Formation energy, mean nearest-neighbour distance and density computed for a set of crystals that contain copper

For this entry we calculated the formation energy, mean nearest-neighbour distance and density of 16 crystals that contain copper, using PBEsol as implemented in VASP. The mean atomic mass is not a calculated result. It follows directly from the formula. A calculation like this cannot show whether each crystal can be made, and a few of them are known only on paper.

\begin{tabular}{lrrrrr}
\hline
crystal & structure & formation energy (eV/atom) & mean atomic mass (u) & mean nearest-neighbour distance (Å) & density (g/cm³) \\
\hline
Cu4BN2Cl & P4/mmm & 0.14 & 41.06 & 1.864 & 5.76 \\
InCu7O4 & P2/m & -0.43 & 51.97 & 1.889 & 6.24 \\
CaHfCuO4 & I4mm & -2.53 & 49.44 & 2.019 & 7.25 \\
CuPSe & Pnma & -0.14 & 57.83 & 2.229 & 5.06 \\
Al5Ni3Cu4 & Cmm2 & -0.09 & 47.10 & 2.383 & 6.05 \\
Y3CuTeSeS3 & P-6 & -1.19 & 70.33 & 2.454 & 3.39 \\
Al5Ni4Cu & P4/m & -0.60 & 43.32 & 2.481 & 6.02 \\
Cu3AgSe2 & R-3m & -0.01 & 76.08 & 2.516 & 7.76 \\
Ni3Cu3Sn2 & Amm2 & -0.13 & 75.52 & 2.542 & 9.60 \\
CuPTe2 & P-4m2 & 0.14 & 87.43 & 2.584 & 5.88 \\
Al3Cu2 & I4/mmm & -0.13 & 41.61 & 2.603 & 5.01 \\
Cu5Pd4Sn3 & P3m1 & -0.26 & 91.63 & 2.651 & 10.29 \\
CuSbTe2 & P-4m2 & 0.10 & 110.13 & 2.657 & 5.71 \\
Ti2CuAu & P4mm & -0.32 & 89.06 & 2.660 & 9.78 \\
CuAu2Sn3 & P6\_3/mcm & -0.15 & 135.60 & 2.685 & 10.66 \\
Zr2Hf2CuAu & C2/m & -0.29 & 133.32 & 2.869 & 11.47 \\
\hline
\end{tabular}

There is a rough trend in the table: a larger mean nearest-neighbour distance mostly comes with a higher mean atomic mass. For Al3Cu2 and CuPSe the rule breaks down. The mean nearest-neighbour distance is 2.603 Å for Al3Cu2 and 2.229 Å for CuPSe, while the mean atomic mass is 41.61 u for Al3Cu2 and 57.83 u for CuPSe, so the mean atomic mass of Al3Cu2 is lower. No crystal in the table has a mean nearest-neighbour distance above that of Zr2Hf2CuAu (2.869 Å) or below that of Cu4BN2Cl (1.864 Å). The mean nearest-neighbour distance barely differs between Cu5Pd4Sn3 (2.651 Å) and CuAu2Sn3 (2.685 Å). The mean atomic mass does: 91.63 u against 135.60 u.